We calculate the minimum direct gaps of 9 crystals that contain gallium with LDA, using PySCF 2.15.1, and collect the values in the table below. A relaxation with PBEsol precedes these calculations and supplies the crystal structures. The mean atomic mass in the table follows from the formula and is not a calculated result.

```
crystal    structure  mean atomic mass (u)  minimum direct gap (eV)
GaAlP2          P3m1                    40                    1.464
GaAlP2         P-4m2                    40                    1.584
ScAlGa2O6         R3                    31                    3.668
GaAlN2         P-4m2                    31                    2.881
GaN        NiAs type                    42                    1.636
GaN         wurtzite                    42                    1.894
AlGaSbP          R3m                    62                    0.310
GaInCu2O4      P-3m1                    47                    0.999
GaAlN2        Pmn2_1                    31                    2.953
```

The minimum direct gap ranges from 0.310 eV for AlGaSbP to 3.668 eV for ScAlGa2O6. Ranking the crystals by mean atomic mass and by minimum direct gap gives broadly opposite orders, with a higher mean atomic mass usually meaning a smaller minimum direct gap. The tendency does not hold between GaN (NiAs type) and GaAlP2 (P3m1): the mean atomic mass is 42 u for GaN (NiAs type) and 40 u for GaAlP2 (P3m1), but the minimum direct gap is 1.636 eV for GaN (NiAs type) and 1.464 eV for GaAlP2 (P3m1), so GaN (NiAs type) has the larger minimum direct gap.